### Table of minimum direct gap, ionisation energy and electron affinity for films that contain zinc

This table holds 15 films that contain zinc. Each row gives the minimum direct gap, ionisation energy and electron affinity, calculated with HSE06@PBE in GPAW 26.7.0. The geometries are those relaxed with PBE, not with the method used for the values.

| crystal | crystal structure | film | minimum direct gap (eV) | ionisation energy (eV) | electron affinity (eV) |
|---|---|---|---|---|---|
| LiZnSb(10-10) | P6_3mc | 15.5 Å | 1.18 | 4.52 | 3.7 |
| LiZnN(110) | half-Heusler | 7.0 Å | 1.47 | 3.80 | 2.3 |
| Mg2Zn3SnSe3S3(10-10) | P31m | 12.1 Å | 2.16 | 5.41 | 3.2 |
| ZnSiN2(11-20) | P3m1 | 10.7 Å | 2.36 | 6.06 | 3.7 |
| Zn2TeSe(11-20) | P3m1 | 8.4 Å | 2.62 | 6.07 | 3.5 |
| ZnO(10-10) | wurtzite | 8.5 Å | 2.64 | 7.35 | 4.7 |
| ZnCd2Te3(11-20) | P3m1 | 4.6 Å | 2.72 | 5.90 | 3.2 |
| MgZnCdO3(11-20) | P3m1 | 6.7 Å | 2.79 | 6.89 | 4.1 |
| MgZnSe2(11-20) | R3m | 16.6 Å | 2.83 | 6.57 | 3.7 |
| Zn2SeS(11-20) | R3m | 7.9 Å | 3.12 | 6.63 | 3.5 |
| ZnSnO3(001) | C2/m | 6.0 Å | 3.39 | 8.91 | 5.6 |
| MgZn2O3(010) | Imm2 | 9.8 Å | 3.41 | 7.63 | 4.2 |
| MgZn2SeS2(11-20) | P3m1 | 7.9 Å | 3.47 | 6.85 | 3.4 |
| MgZn3O4(010) | Cm | 4.9 Å | 3.57 | 7.32 | 3.8 |
| Mg3ZnO4(100) | I4/mmm | 10.7 Å | 4.52 | 6.20 | 2.2 |

The minimum direct gap of Mg3ZnO4(100) is 4.52 eV. This is the largest value here. The smallest value belongs to LiZnSb(10-10), at 1.18 eV. As a rule, a larger minimum direct gap comes with a higher ionisation energy. The rule is a tendency, not a law. ZnO(10-10) has a minimum direct gap of 2.64 eV and an ionisation energy of 7.35 eV. Mg3ZnO4(100) has a larger minimum direct gap, 4.52 eV. Its ionisation energy, 6.20 eV, is nonetheless lower. This pair goes against the trend. The mean minimum direct gap is 3.39 eV for the 6 crystals that contain oxygen and 2.44 eV for all others.